Outward shift of the neighbours, maximum shift of a host atom and maximum gap near the Fermi level of point defects in crystals that contain strontium

Using Quantum ESPRESSO with PBEsol, we obtained the outward shift of the neighbours, maximum shift of a host atom and maximum gap near the Fermi level of 15 point defects in crystals that contain strontium, listed in the table below.

\begin{tabular}{lrrrrr}
\hline
crystal & crystal structure & defect & mean outward shift of neighbours (Å) & max. shift of a host atom (Å) & max. gap near the Fermi level (eV) \\
\hline
CsSr2AsCl2 & P-6m2 & Sr-on-Cs antisite, cell of 24 atoms & -0.36 & 0.4 & 0.3 \\
SrZrN2 & R-3m & Zr-on-Sr antisite, cell of 52 atoms & -0.29 & 0.3 & 0.4 \\
SrAl2B2O7 & R32 & B vacancy, cell of 35 atoms & -0.11 & 0.4 & 3.6 \\
Sr2ZrHfO6 & Pmna & Hf-on-Zr antisite, cell of 40 atoms & -0.01 & 0.0 & 3.8 \\
Sr2SnS4 & Ama2 & Sr vacancy (7-fold site), cell of 27 atoms & 0.02 & 1.5 & 1.5 \\
BaSr2Ti3O9 & P4/mmm & Ba-on-Sr antisite, cell of 30 atoms & 0.03 & 0.0 & 1.8 \\
SrCaSi & Pnma & Si vacancy, cell of 23 atoms & 0.06 & 0.2 & 0.3 \\
Sr2TaAlO6 & Fm-3m & Sr vacancy, cell of 39 atoms & 0.07 & 0.1 & 3.8 \\
Ba3Sr5Ti8O24 & P4/mmm & Sr vacancy (site 4 of 4), cell of 39 atoms & 0.08 & 0.1 & 1.9 \\
Sr2ZrTiO6 & I4/m & Zr-on-Ti antisite, cell of 40 atoms & 0.09 & 0.2 & 2.9 \\
SrTiO3 & Amm2 & Ti vacancy, cell of 29 atoms & 0.09 & 0.2 & 2.3 \\
BaSrMn2O6 & P6\_3/mmc & Mn vacancy, cell of 39 atoms & 0.14 & 0.3 & 0.4 \\
Sr2PbO4 & Pbam & Sr vacancy, cell of 27 atoms & 0.19 & 0.3 & 1.5 \\
BaSrTi2O6 & R3m & Ti vacancy (site 2 of 2), cell of 29 atoms & 0.20 & 0.4 & 1.1 \\
BaSr2O3 & P-3m1 & Sr vacancy, cell of 23 atoms & 0.24 & 0.3 & 2.7 \\
\hline
\end{tabular}

Of all entries, the Sr vacancy in BaSr2O3 has the largest outward shift of the neighbours, 0.24 Å, and the Sr-on-Cs antisite in CsSr2AsCl2 the smallest, −0.36 Å. The outward shift of the neighbours and the maximum gap near the Fermi level show no clear relation in this table. Among the 11 crystals that contain oxygen, the outward shift of the neighbours averages 0.09 Å. Outside this group the average is −0.14 Å.